The table below lists the volume per atom and lattice parameter c of 12 crystals of space group I4/m that contain nitrogen, all of which were calculated with PET-OMAD-S in UPET.

| crystal | volume per atom (Å³) | c (Å) |
|---|---|---|
| YAl4N5 | 9.7 | 4.418 |
| Sb4N5 | 14.7 | 4.573 |
| YIn4N5 | 12.9 | 4.757 |
| Hf5CN4 | 11.5 | 4.514 |
| ZrHf4N5 | 11.4 | 4.507 |
| Y4HfN5 | 13.5 | 4.766 |
| HfNb4N5 | 10.8 | 4.350 |
| YSc4N5 | 11.8 | 4.565 |
| Nb4N5 | 11.1 | 4.264 |
| Ta4N5 | 11.0 | 4.259 |
| Nb4CN4 | 11.3 | 4.251 |
| ZrTi4N5 | 9.8 | 4.294 |

At 4.766 Å, the lattice parameter c of Y4HfN5 is the largest in the table, whereas Nb4CN4 has the smallest lattice parameter c, with 4.251 Å. There is a tendency in the table for a larger lattice parameter c to go together with a larger volume per atom, even if not every crystal fits it. YAl4N5 does not follow this trend, however: its lattice parameter c is larger than that of Nb4CN4 (4.418 Å against 4.251 Å), yet its volume per atom, 9.7 Å³, is smaller than the 11.3 Å³ of Nb4CN4. The mean lattice parameter c of the other crystals is 4.377 Å, while the 4 that contain yttrium reach a mean of 4.627 Å.